The table below lists the defect formation energy and outward shift of the neighbours of 16 point defects in crystals that contain hafnium, all calculated with PET-OMAD-S in UPET.

```
crystal,crystal structure,defect,defect formation energy (eV),mean outward shift of neighbours (Å)
HfIr3,Cu3Au type,"Ir-on-Hf antisite, cell of 32 atoms",4.57,-0.062
HfWTe3S,–,"S vacancy, sheet, cell of 35 atoms",3.30,-0.059
HfTi4N5,R-3m,"Ti-on-Hf antisite, cell of 40 atoms",-0.20,-0.037
ScHfSi,P6_3/mmc,"Hf vacancy, cell of 35 atoms",0.45,-0.014
HfGe2,Cmcm,"Ge-on-Hf antisite, cell of 30 atoms",4.21,0.007
Zr2HfTiN4,P4/mmm,"Hf-on-Ti antisite, cell of 32 atoms",-0.25,0.012
Zr2HfAlC4,Pmmm,"Zr-on-Hf antisite, cell of 32 atoms",0.17,0.015
HfTiGa4,I-4m2,"Hf-on-Ga antisite (next to 6 Ga, 2 Hf and 4 Ti), cell of 24 atoms",0.96,0.026
HfTa3C4,R-3m,"Hf-on-Ta antisite (site 1 of 2), cell of 32 atoms",-0.78,0.032
HfTi2N3,P-3m1,"Hf-on-Ti antisite, cell of 24 atoms",0.16,0.035
ZrHfN2,I4_1/amd,"Zr vacancy, cell of 31 atoms",3.05,0.044
ZrHfTi4N6,C2/m,"N vacancy (next to 1 Hf, 3 Ti and 2 Zr), cell of 23 atoms",3.03,0.050
HfTaC2,R-3m,"C vacancy, cell of 27 atoms",1.36,0.074
Zr7HfN8,C2/m,"Zr vacancy (site 4 of 4), cell of 31 atoms",3.31,0.081
Hf3TiN4,I4/mmm,"Ti vacancy, cell of 31 atoms",2.16,0.086
HfTe2,–,"Te-on-Hf antisite, sheet, cell of 36 atoms",0.95,0.089
```

In this table the outward shift of the neighbours and the defect formation energy show no clear relation to each other. The mean defect formation energy is 0.25 eV over the 3 crystals that contain carbon and 1.98 eV over the others. The defect formation energy spans from −0.78 eV for the Hf-on-Ta antisite in HfTa3C4 up to 4.57 eV for the Ir-on-Hf antisite in HfIr3.

The defect energies are for neutral defects, with atoms exchanged with the pure elements.